For 11 crystals that contain boron, the band gap and effective electron mass given here were computed at the PBEsol level using SIESTA. The crystal structures used here had previously been relaxed with PBE.

```
crystal           band gap (eV)  electron mass (mₑ)
BaBPF10 (P-62m)             7.3                0.71
Al3BN4 (Cm)                 3.9                0.46
AlInB4N6 (Cm)               2.9                0.52
CuBS2 (I-42d)               1.7                0.42
AuBS2 (I-42d)               1.6                0.23
Y2Al5BN8 (P3m1)             1.6                0.34
Ga2B3P2N3 (Cm)              1.0                0.39
Sc3InBN5 (R3m)              0.7                0.48
B3P2N (P3m1)                0.4                0.41
Al3BAs4 (Cm)                0.4                0.14
ScAl2BAs4 (P3m1)            0.3                0.15
```

There is a general tendency for the band gap to increase along with the effective electron mass, with some departures from it. One departure concerns B3P2N and AuBS2. The effective electron mass is 0.41 mₑ for B3P2N and 0.23 mₑ for AuBS2, while the band gap is 0.4 eV and 1.6 eV respectively, so the band gap of B3P2N is smaller despite the larger effective electron mass. A further exception is Sc3InBN5 compared with Y2Al5BN8: the effective electron mass of Sc3InBN5 is larger (0.48 mₑ against 0.34 mₑ), yet its band gap is smaller (0.7 eV against 1.6 eV). Of all entries, BaBPF10 shows the largest effective electron mass (0.71 mₑ). At the other end stands Al3BAs4, with 0.14 mₑ. These results do not indicate whether every crystal listed can be made. Some of them exist only on paper.